Here are 11 point defects in crystals that contain silicon, each with its distance to the site's neighbours, change in volume per atom and maximum gap near the Fermi level as calculated by PBE. The calculations were run in VASP 6.6.1.

| crystal | crystal structure | defect | mean distance to neighbours (Å) | change in volume (%) | max. gap near the Fermi level (eV) |
|---|---|---|---|---|---|
| Si3Ge | P3m1 | As-doped, cell of 36 atoms | 2.48 | 0.4 | 0.3 |
| SiC | Imm2 | N-doped, +2.25% biaxial strain in the (110) plane, cell of 32 atoms | 1.96 | −0.5 | 1.0 |
| SiO2 | rutile | 6.25% F | 1.99 | 4.8 | 4.0 |
| BaSi6N8 | Imm2 | C-doped, cell of 30 atoms | 1.77 | 0.9 | 2.0 |
| Si2GeN4 | P2_1/m | 6.25% S | 2.23 | 5.3 | 2.7 |
| ZnSiO3 | R32 | 12.5% Ga | 2.01 | 1.7 | 2.8 |
| SiGe | Cm | Sb-doped, cell of 36 atoms | 2.64 | 1.1 | 0.5 |
| SnSiO4 | Cmmm | 6.25% N, +3% biaxial strain in the (010) plane | 2.08 | 0.4 | 1.0 |
| Si | Cmcm | As-doped, cell of 36 atoms | 2.45 | 0.3 | 0.3 |
| Si7Ge | R3m | Ga-doped, cell of 32 atoms | 2.40 | 0.5 | 0.4 |
| SiGe3N4O2 | P1 | S-doped, cell of 30 atoms | 2.29 | 3.2 | 2.0 |

The 4 crystals that contain oxygen have a mean maximum gap near the Fermi level of 2.5 eV, while the rest average 1.0 eV. As a rule of thumb, the change in volume per atom follows the maximum gap near the Fermi level here. A crystal whose maximum gap near the Fermi level is larger mostly has a change in volume per atom that is larger. The tendency does not hold everywhere. Compared with As-doped Si3Ge, N-doped SiC has a larger maximum gap near the Fermi level (1.0 eV against 0.3 eV) but a smaller change in volume per atom (−0.5 % against 0.4 %).